Computed maximum shift of a host atom, maximum atomic spin moment and gap between filled and empty levels of hydrogen interstitials

Below are 10 hydrogen interstitials. Their maximum shift of a host atom, maximum atomic spin moment and gap between filled and empty levels come from PBEsol calculations carried out in the unnamed plane-wave code.

```
crystal    crystal structure                                                                     defect  max. shift of a host atom (Å)  max. spin moment of an atom (μB)  gap between filled and empty levels (eV)
SrCu2S2               I4/mmm                                           H interstitial, cell of 46 atoms                           0.25                             0.138                                     0.000
ScAl2GaN4                 Pm    H interstitial, +3% biaxial strain in the (010) plane, cell of 33 atoms                           0.33                             0.193                                     0.000
GaCuW2O8                  P2                                           H interstitial, cell of 25 atoms                           0.29                             0.275                                     0.020
Mg2SeS                   R3m                                           H interstitial, cell of 33 atoms                           0.06                             0.478                                     0.463
Na3VO4                 I-42m  H interstitial, +2.4% biaxial strain in the (001) plane, cell of 33 atoms                           0.45                             0.507                                     0.530
MgNiO3                   R-3                                           H interstitial, cell of 41 atoms                           0.39                             0.692                                     0.571
AlN                 wurtzite                                           H interstitial, cell of 49 atoms                           0.04                             0.416                                     0.908
Si3CO8                    C2                                           H interstitial, cell of 25 atoms                           0.95                             0.248                                     1.541
MgF2                P4_2/mnm                                           H interstitial, cell of 25 atoms                           0.18                             0.583                                     2.024
CaF2                fluorite                                           H interstitial, cell of 25 atoms                           0.02                             0.699                                     2.876
```

The H interstitial in MgNiO3 and the H interstitial in CaF2 show that a similar maximum atomic spin moment need not mean a similar gap between filled and empty levels. The maximum atomic spin moments are 0.692 μB and 0.699 μB, the gaps between filled and empty levels 0.571 eV and 2.876 eV. Comparing any two crystals, the one with the larger maximum atomic spin moment usually has the larger gap between filled and empty levels too. For the H interstitial in Mg2SeS and the H interstitial in Si3CO8, the maximum atomic spin moment is 0.478 μB and 0.248 μB, and the gap between filled and empty levels is 0.463 eV and 1.541 eV. Here the crystal with the larger maximum atomic spin moment has the smaller gap between filled and empty levels, against the tendency.